## Results for crystals that contain cobalt: net spin moment per atom and density of states near the Fermi level

For 14 crystals that contain cobalt, the net spin moment per atom and density of states near the Fermi level were calculated with LDA using GPAW 26.7.0, and the results are collected in the table below. Structural relaxation was done beforehand, with PBE. The mean atomic mass is not a result of the calculations. It follows directly from the chemical formula.

```
crystal             mean atomic mass (u)  net moment per atom (μB)  DOS within 0.2 eV of the Fermi level (states/eV per atom)
Co5Ru (P2/m)                        66.0                     1.242                                                        1.6
Co2NiRh (P3m1)                      69.9                     1.161                                                        1.3
Co7Cu (P4/mmm)                      59.5                     1.383                                                        1.2
Co7W (Pmm2)                         74.5                     1.014                                                        1.1
CoPdGe (P-62m)                      79.3                     0.172                                                        1.0
Co3Ni4Cu3 (P4mm)                    60.2                     0.650                                                        1.0
TaCo5IrMo (Amm2)                    95.5                     0.000                                                        1.0
Co3CuTe4 (P2/m)                     93.8                     0.000                                                        0.8
Co5Si3Ge2 (P4/mmm)                  52.4                     0.201                                                        0.8
Fe2CoNi3Pd2 (Pmm2)                  69.9                     1.265                                                        0.8
Co3RuSi4 (R3)                       48.8                     0.000                                                        0.7
LuCo3P2 (P6/mmm)                    69.0                     0.000                                                        0.7
TiCoNiCu (P4mm)                     57.3                     0.000                                                        0.5
Al2CoRh (P4/mmm)                    54.0                     0.000                                                        0.4
```

Although the net spin moment per atom of Co5Ru (1.242 μB) is almost equal to that of Fe2CoNi3Pd2 (1.265 μB), their densities of states near the Fermi level differ clearly, at 1.6 states/eV per atom and 0.8 states/eV per atom. If the crystals are compared in pairs, the one with the larger net spin moment per atom usually also has the higher density of states near the Fermi level. Co5Si3Ge2 and TaCo5IrMo go against this tendency. The net spin moment per atom is larger for Co5Si3Ge2 (0.201 μB) than for TaCo5IrMo (0.000 μB), whereas the density of states near the Fermi level of Co5Si3Ge2, 0.8 states/eV per atom, is lower than that of TaCo5IrMo, 1.0 states/eV per atom.

Bear in mind that these calculations say nothing about whether every crystal here can be synthesised. Some are known only as computed structures.